Table 1 gives calculated values of lattice parameter c and volume per atom for 18 crystals of the WC type. The calculations used MACE-MPA-0 and were run in MACE. Mean atomic masses are fixed by the composition. They do not depend on the calculations.

<table>
<tr><th>crystal</th><th>c (Å)</th><th>volume per atom (Å³)</th><th>mean atomic mass (u)</th></tr>
<tr><td>AgPt</td><td>4.85</td><td>16.47</td><td>151</td></tr>
<tr><td>LuTe</td><td>4.02</td><td>27.72</td><td>151</td></tr>
<tr><td>VAl</td><td>4.42</td><td>14.62</td><td>39</td></tr>
<tr><td>TiP</td><td>3.24</td><td>15.54</td><td>39</td></tr>
<tr><td>ZrHf</td><td>5.11</td><td>22.97</td><td>135</td></tr>
<tr><td>FeCo</td><td>4.10</td><td>11.59</td><td>57</td></tr>
<tr><td>MoAs</td><td>3.28</td><td>15.97</td><td>85</td></tr>
<tr><td>InAu</td><td>3.68</td><td>23.23</td><td>156</td></tr>
<tr><td>GeS</td><td>3.52</td><td>20.49</td><td>52</td></tr>
<tr><td>TiTe</td><td>3.70</td><td>21.05</td><td>88</td></tr>
<tr><td>ScN</td><td>2.85</td><td>12.10</td><td>29</td></tr>
<tr><td>AgRu</td><td>4.82</td><td>15.71</td><td>104</td></tr>
<tr><td>VS</td><td>3.05</td><td>12.99</td><td>42</td></tr>
<tr><td>TaS</td><td>3.32</td><td>15.45</td><td>107</td></tr>
<tr><td>LiPt</td><td>4.36</td><td>14.36</td><td>101</td></tr>
<tr><td>BeAl</td><td>3.89</td><td>12.33</td><td>18</td></tr>
<tr><td>TiN</td><td>2.69</td><td>9.77</td><td>31</td></tr>
<tr><td>SnC</td><td>3.00</td><td>14.00</td><td>65</td></tr>
</table>

The data show a tendency for the volume per atom and the mean atomic mass to move together. A crystal with a larger volume per atom mostly has a higher mean atomic mass. One exception concerns GeS and TaS. Of the two, GeS has the larger volume per atom, at 20.49 Å³ compared with 15.45 Å³. Its mean atomic mass of 52 u is nevertheless lower than the 107 u found for TaS. The comparison of TiP with SnC gives a further counterexample. Although TiP has a larger volume per atom than SnC (15.54 Å³ against 14.00 Å³), its mean atomic mass is lower (39 u against 65 u). Across the table, the volume per atom is largest for LuTe and smallest for TiN. The two values are 27.72 Å³ and 9.77 Å³.